For 8 crystals that contain tellurium, the table gives the Poisson's ratio, bulk modulus, shear modulus and effective hole mass calculated with r2SCAN+D3(BJ) in VASP 6.6.1.

```
crystal       structure  Poisson's ratio  bulk modulus (GPa)  shear modulus (GPa)  hole mass (mₑ)
In2TeSe          P6_3mc           0.2637               23.84                13.37             0.2
CdTe        zinc blende           0.3516               42.29                13.93             0.2
Ga2TeSe             R3m           0.2424               26.58                16.53             0.3
AlGaIn2Te4         P3m1           0.2551               24.35                14.25             0.3
Al4TeSeS2          P3m1           0.2435               30.94                19.15             0.3
GeBiTe3           P-31m           0.2690               23.02                12.57             0.4
SiGeBi2Te6         P31m           0.2662               22.85                12.66             0.6
SiTeS              Ima2           0.2796               12.48                 6.45             1.0
```

Averaged over the 3 crystals that contain selenium, the effective hole mass is 0.3 mₑ. For the rest it is 0.5 mₑ. Where the effective hole mass is larger, the bulk modulus tends to be lower. Not every pair follows this. For Al4TeSeS2, the effective hole mass is larger than for In2TeSe (0.3 mₑ against 0.2 mₑ), but the bulk modulus is higher (30.94 GPa against 23.84 GPa).

It remains open from these calculations whether each crystal can be made. Several of them exist only on paper.